Calculated maximum shift of a host atom, defect formation energy and outward shift of the neighbours of point defects in crystals that contain indium

All maximum shift of a host atom, defect formation energy and outward shift of the neighbours values for the 7 point defects in crystals that contain indium below were calculated in MACE at the MACE-MPA-0 level.

| crystal | crystal structure | defect | max. shift of a host atom (Å) | defect formation energy (eV) | mean outward shift of neighbours (Å) |
|---|---|---|---|---|---|
| In6Sb2As3P | P3m1 | As-on-In antisite (site 1 of 6), cell of 36 atoms | 0.2 | 0.34 | −0.12 |
| AlGaIn2O6 | R3 | Al-on-In antisite (site 1 of 2), cell of 40 atoms | 0.2 | −2.93 | −0.17 |
| Ga3In3As5P | Pmm2 | As vacancy (site 1 of 3), cell of 23 atoms | 0.8 | 2.09 | −0.33 |
| GaInCu2O4 | P-3m1 | In vacancy, cell of 31 atoms | 0.1 | 4.75 | 0.11 |
| In2SbP | R3m | P-on-Sb antisite, cell of 28 atoms | 0.2 | −0.32 | −0.21 |
| YScInN3 | Imm2 | Sc-on-Y antisite, cell of 30 atoms | 0.1 | −0.41 | −0.08 |
| In4SbAs2P | Pmm2 | P-on-Sb antisite, cell of 32 atoms | 0.2 | −0.22 | −0.20 |

No evident connection between the maximum shift of a host atom and the defect formation energy emerges from these data. Among the entries, the In vacancy in GaInCu2O4 has the highest defect formation energy at 4.75 eV, while the Al-on-In antisite in AlGaIn2O6 has the lowest, at −2.93 eV.

The energies listed are for neutral defects, where atoms are exchanged with the pure elements.